All 12 films that contain sulfur in the table were calculated in GPAW 26.7.0 with PBEsol, and the electron affinity, ionisation energy and band gap given are the resulting values. The geometries used here come from an earlier relaxation with PBE.

```json
[
  {"crystal": "Zn3Be3Se2S4(010)", "crystal structure": "Cm", "film": "11.2 Å", "electron affinity (eV)": 3.31, "ionisation energy (eV)": 6.19, "band gap (eV)": 2.88},
  {"crystal": "PbS(110)", "crystal structure": "rock salt", "film": "8.5 Å", "electron affinity (eV)": 3.39, "ionisation energy (eV)": 4.72, "band gap (eV)": 1.33},
  {"crystal": "Mg3TeSeS(11-20)", "crystal structure": "P3m1", "film": "8.6 Å", "electron affinity (eV)": 3.59, "ionisation energy (eV)": 5.82, "band gap (eV)": 2.23},
  {"crystal": "LaLuS3(100)", "crystal structure": "P2_1/m", "film": "20.6 Å", "electron affinity (eV)": 3.69, "ionisation energy (eV)": 5.59, "band gap (eV)": 1.90},
  {"crystal": "Zn3Se2S(11-20)", "crystal structure": "P3m1", "film": "6.0 Å", "electron affinity (eV)": 3.78, "ionisation energy (eV)": 5.86, "band gap (eV)": 2.08},
  {"crystal": "Cd2TeS(11-20)", "crystal structure": "R3m", "film": "6.7 Å", "electron affinity (eV)": 4.13, "ionisation energy (eV)": 5.58, "band gap (eV)": 1.45},
  {"crystal": "MnCdS2(100)", "crystal structure": "Pmn2_1", "film": "8.2 Å", "electron affinity (eV)": 4.22, "ionisation energy (eV)": 5.03, "band gap (eV)": 0.81},
  {"crystal": "Zn2SeS(010)", "crystal structure": "Pmc2_1", "film": "20.5 Å", "electron affinity (eV)": 4.26, "ionisation energy (eV)": 5.78, "band gap (eV)": 1.52},
  {"crystal": "BeCd2Se2S(010)", "crystal structure": "Imm2", "film": "18.4 Å", "electron affinity (eV)": 4.31, "ionisation energy (eV)": 5.50, "band gap (eV)": 1.20},
  {"crystal": "Cd2Hg2SeS3(11-20)", "crystal structure": "P3m1", "film": "8.5 Å", "electron affinity (eV)": 4.67, "ionisation energy (eV)": 5.90, "band gap (eV)": 1.23},
  {"crystal": "PtS(101)", "crystal structure": "P4_2/mmc", "film": "12.2 Å", "electron affinity (eV)": 5.11, "ionisation energy (eV)": 5.44, "band gap (eV)": 0.34},
  {"crystal": "In2S3(0001)", "crystal structure": "R-3c", "film": "8.9 Å", "electron affinity (eV)": 5.14, "ionisation energy (eV)": 6.85, "band gap (eV)": 1.70}
]
```

Crystals with a larger band gap mostly show a higher ionisation energy as well, with some exceptions. Comparing LaLuS3(100) and Cd2Hg2SeS3(11-20) shows an exception. The band gap is larger for LaLuS3(100) (1.90 eV) than for Cd2Hg2SeS3(11-20) (1.23 eV). The ionisation energy, however, is lower for LaLuS3(100) (5.59 eV) than for Cd2Hg2SeS3(11-20) (5.90 eV). In this set, PbS(110) has the lowest ionisation energy, at 4.72 eV, and In2S3(0001) the highest ionisation energy, at 6.85 eV.